The table lists the c-axis phonon-limited electron mobility at 300 K, formation energy and band gap of 8 crystals that contain aluminium, calculated with r2SCAN in VASP 6.6.1. The mobility also draws on other calculations: HSE06 bands from VASP, and GGA electron–phonon couplings from Quantum ESPRESSO.

```
crystal            c-axis phonon-limited electron mobility at 300 K (cm²/(V s))  formation energy (eV/atom)  band gap (eV)
Al2InSb3 (I-4m2)                                                           4110                      -0.239          1.230
AlB2AsP2 (I-4m2)                                                            651                      -0.259          0.905
AlPSe4 (I-4)                                                                 69                      -0.482          1.693
AlGa2AsP2 (I-4m2)                                                           379                      -0.567          1.766
Al2GaAs2P (I-4m2)                                                           456                      -0.604          1.724
Al3As2N (I-4m2)                                                            1879                      -0.650          0.657
AlAgSe2 (P-4m2)                                                             617                      -0.705          1.305
GaAl3N4 (R-3m)                                                              460                      -1.179          3.833
```

The c-axis phonon-limited electron mobility at 300 K ranges from 69 cm²/(V s) for AlPSe4 to 4110 cm²/(V s) for Al2InSb3. On the whole, the band gap is smaller where the c-axis phonon-limited electron mobility at 300 K is higher. GaAl3N4 goes against this: its c-axis phonon-limited electron mobility at 300 K is higher than that of AlPSe4 (460 cm²/(V s) against 69 cm²/(V s)), yet its band gap is larger (3.833 eV against 1.693 eV). Some of these crystals exist only on paper, and calculations like these cannot tell whether all of them can be made.